Results for point defects in crystals that contain bismuth: distance to the site's neighbours, gap between filled and empty levels and change in volume per atom

The table below gives the distance to the site's neighbours, gap between filled and empty levels and change in volume per atom of 11 point defects in crystals that contain bismuth. All values were calculated with r2SCAN in the unnamed plane-wave code.

```
crystal    crystal structure                      defect  mean distance to neighbours (Å)  gap between filled and empty levels (eV)  change in volume (%)
TaBiO4                   P-1   S-doped, cell of 24 atoms                           2.4475                                      2.74                  3.88
Al4Bi2O9                Pbam  Se-doped, cell of 30 atoms                           2.4621                                      2.41                  5.69
Ti4Bi2O11               C2/m  Ge-doped, cell of 51 atoms                           2.2470                                      1.43                  0.18
TiBi2O5               Cmc2_1   P-doped, cell of 32 atoms                           2.3522                                      0.84                  4.37
Bi2SeO2               I4/mmm                      20% Te                           3.5940                                      0.69                  2.03
AlGaBi2                   Cm  As-doped, cell of 24 atoms                           2.5357                                      0.03                 -2.85
AlInBiP                   Pm  Te-doped, cell of 32 atoms                           2.8571                                      0.00                  0.08
Ca4Bi2O               I4/mmm                      25% Te                           3.3064                                      0.00                 -0.72
InAg2BiS4             Pmn2_1                    6.25% Cl                           2.8615                                      0.00                  0.06
BiSeO                 I4/mmm   F-doped, cell of 30 atoms                           2.5234                                      0.00                  0.60
MgBi2O6             P4_2/mnm  Ti-doped, cell of 36 atoms                           1.9834                                      0.00                 -1.80
```

- In most cases, the crystals with a larger gap between filled and empty levels are also those with a larger change in volume per atom.
- The tendency does not hold for As-doped AlGaBi2 and Te-doped AlInBiP. With 0.03 eV against 0.00 eV, As-doped AlGaBi2 has the larger gap between filled and empty levels, but with -2.85 % against 0.08 %, its change in volume per atom is smaller.
- The largest change in volume per atom in the table belongs to Se-doped Al4Bi2O9, at 5.69 %. The smallest belongs to As-doped AlGaBi2, at -2.85 %.
- The mean change in volume per atom is 1.78 % for the 8 crystals that contain oxygen and -0.90 % for all others.